Calculated values of effective hole mass and minimum direct gap for 6 crystals that contain selenium follow. Method: rSCAN, program: VASP. Structures were relaxed beforehand with rev-vdW-DF2.

\begin{tabular}{lrrr}
\hline
crystal & structure & hole mass (mₑ) & minimum direct gap (eV) \\
\hline
Sn3SeS2 & C2/m & 0.12 & 0.3 \\
BiSbTe2Se & R3m & 0.15 & 0.5 \\
Pb2SeS & Amm2 & 0.22 & 1.2 \\
GeSb2Te2Se2 & R3m & 0.24 & 0.5 \\
Ge4Se3S & Pm & 0.50 & 1.0 \\
MoTeSe & P6\_3mc & 1.08 & 1.3 \\
\hline
\end{tabular}

The effective hole mass is largest for MoTeSe at 1.08 mₑ and smallest for Sn3SeS2 at 0.12 mₑ. The minimum direct gap and the effective hole mass tend to increase together across the table. Counterexample: Pb2SeS, minimum direct gap 1.2 eV, effective hole mass 0.22 mₑ, against GeSb2Te2Se2, minimum direct gap 0.5 eV, effective hole mass 0.24 mₑ. The minimum direct gap is larger for Pb2SeS, the effective hole mass smaller.